# Computed effective electron mass, shear modulus, volume per atom and effective hole mass for crystals of two elements

We used CP2K with PBE+D3 to calculate the effective electron mass, shear modulus, volume per atom and effective hole mass of 6 crystals of two elements. The table shows the values.

<table>
<tr><th>crystal</th><th>structure</th><th>electron mass (mₑ)</th><th>shear modulus (GPa)</th><th>volume per atom (Å³)</th><th>hole mass (mₑ)</th></tr>
<tr><td>CaO</td><td>rock salt</td><td>0.563</td><td>79</td><td>13.82</td><td>0.85</td></tr>
<tr><td>BAs</td><td>zinc blende</td><td>0.289</td><td>127</td><td>13.78</td><td>0.23</td></tr>
<tr><td>AlAs</td><td>zinc blende</td><td>0.325</td><td>41</td><td>23.17</td><td>0.23</td></tr>
<tr><td>SrO</td><td>rock salt</td><td>0.507</td><td>59</td><td>17.25</td><td>0.83</td></tr>
<tr><td>BaO</td><td>rock salt</td><td>0.489</td><td>38</td><td>21.54</td><td>1.03</td></tr>
<tr><td>SnS2</td><td>CdI2 type</td><td>0.391</td><td>22</td><td>23.21</td><td>0.63</td></tr>
</table>

In general, a larger volume per atom goes with a lower shear modulus, with some exceptions. AlAs and BaO go against this tendency. The volume per atom of AlAs is larger (23.17 Å³ against 21.54 Å³), yet its shear modulus is higher (41 GPa against 38 GPa).